### Density of states near the Fermi level and change in volume per atom for a set of point defects in crystals that contain nitrogen

Calculated values of density of states near the Fermi level and change in volume per atom are reported here for 15 point defects in crystals that contain nitrogen. All calculations used PBE as implemented in the unnamed code.

```
crystal     crystal structure                                                                 defect  DOS within 0.4 eV of the Fermi level (states/eV per atom)  change in volume (%)
Sc3InN                  Pm-3m                                                                 25% Pb                                                      0.514                 0.267
MoN                    P6_3mc                                              C-doped, cell of 32 atoms                                                      0.438                 0.178
TaWMoN3                    R3  Pb-doped, +0.75% biaxial strain in the (0001) plane, cell of 24 atoms                                                      0.437                 3.207
ZrTi2N3                I4/mmm                                             Mn-doped, cell of 30 atoms                                                      0.404                 0.347
HfNb3C2N2               P-6m2                                              B-doped, cell of 32 atoms                                                      0.378                 0.969
ZrTiN2                   R-3m                                              B-doped, cell of 32 atoms                                                      0.365                 1.147
Zr2Hf3N5                 R-3m                                             Nb-doped, cell of 30 atoms                                                      0.333                −0.699
Hf2Nb3WN6                P3m1                                                               8.33% Ta                                                      0.320                 0.004
Hf2TiNb3N6               P3m1                                              C-doped, cell of 48 atoms                                                      0.318                 0.230
HfN                 rock salt                                              O-doped, cell of 54 atoms                                                      0.301                 0.122
Zr4HfTiN6                  Cm                                              C-doped, cell of 36 atoms                                                      0.297                 0.433
Zr4HfC2N3                 R3m                                              B-doped, cell of 30 atoms                                                      0.264                 0.760
AlIn5Sb4N2                 Pm                                                                 10% Ge                                                      0.231                −0.709
Hf2CN                    C2/m                                              B-doped, cell of 32 atoms                                                      0.222                 0.686
AlGaAsN                  Pmm2                                                                  25% C                                                      0.180                 0.793
```

Of all entries, Pb-doped TaWMoN3 shows the largest change in volume per atom (3.207 %) and AlIn5Sb4N2 with 10% Ge the smallest (−0.709 %). No clear relation between change in volume per atom and density of states near the Fermi level is seen in this table.